Here we compare distance to the site's neighbours and change in volume per atom for 13 point defects in crystals that contain indium. The values come from calculations with PBE, run in VASP.

| crystal | crystal structure | defect | mean distance to neighbours (Å) | change in volume (%) |
|---|---|---|---|---|
| Al2Ga3InN6 | P3m1 | Ge-doped, cell of 36 atoms | 2.43 | 3.79 |
| Ca2InN | Cmcm | 25% C | 2.52 | 2.18 |
| InSb | wurtzite | 12.5% Te | 2.99 | 1.97 |
| InGaZnO4 | R3m | Ti-doped, cell of 28 atoms | 1.93 | 1.85 |
| InN | wurtzite | 12.5% O | 2.25 | 1.41 |
| Y2Sc2InN5 | I4/mmm | 10% C | 2.37 | 1.03 |
| YScIn2N4 | R-3m | C-doped, cell of 32 atoms | 2.35 | 0.69 |
| AlGa2InSb4 | Pm | Sn-doped, cell of 32 atoms | 2.87 | 0.61 |
| GaInSbP | Pmm2 | 25% Hf | 2.67 | -0.14 |
| Al2GaIn2As5 | R3m | Si-doped, cell of 30 atoms | 2.52 | -0.30 |
| Ga3In3SbAs5 | Cm | P-doped, cell of 36 atoms | 2.51 | -0.69 |
| InP | I-4m2 | C-doped, −1.5% biaxial strain in the (001) plane, cell of 32 atoms | 2.23 | -1.86 |
| In4Sb3P | P-43m | 25% Zn | 2.62 | -6.48 |

InSb with 12.5% Te has the largest distance to the site's neighbours in the table, at 2.99 Å. Ti-doped InGaZnO4 has the smallest distance to the site's neighbours, at 1.93 Å. Knowing the change in volume per atom of a crystal here does not help predict its distance to the site's neighbours. Of the crystals listed, 5 contain antimony. On average their distance to the site's neighbours is 2.73 Å, against 2.33 Å for the rest.